**Table of degree of spin polarisation near the Fermi level and net spin moment per atom for crystals of space group Pmmm that contain platinum**

For 10 crystals of space group Pmmm that contain platinum, the degree of spin polarisation near the Fermi level and net spin moment per atom were calculated with PBE using GPAW 26.7.0, and the results are collected in the following table.

```
crystal    degree of spin polarisation (%)  net moment per atom (μB)
Ni3Pt                                73.86                      0.61
Co2PdPt                              70.18                      1.13
FeNi2Pt                              60.00                      1.12
FeCoPt2                              59.00                      1.42
CoCuPt2                              57.60                      0.66
Fe2Ni5Pt                             57.42                      1.20
Fe2PdPt                              50.79                      1.65
Fe3Ni3Pt2                            48.63                      1.44
MnCoPdPt                             32.51                      1.50
MnNiPdPt                              5.66                      1.21
```

A larger net spin moment per atom usually goes together with a lower degree of spin polarisation near the Fermi level in this table. Not every pair follows this rule. With 1.65 μB against 1.21 μB, Fe2PdPt has a larger net spin moment per atom than MnNiPdPt, but its degree of spin polarisation near the Fermi level is higher: 50.79 % compared with 5.66 %.

The mean net spin moment per atom is 1.37 μB among the 5 crystals that contain iron and 1.02 μB among those that do not. Although Fe2Ni5Pt and MnNiPdPt are almost equal in net spin moment per atom, at 1.20 μB and 1.21 μB, their degree of spin polarisation near the Fermi level differs markedly: 57.42 % against 5.66 %.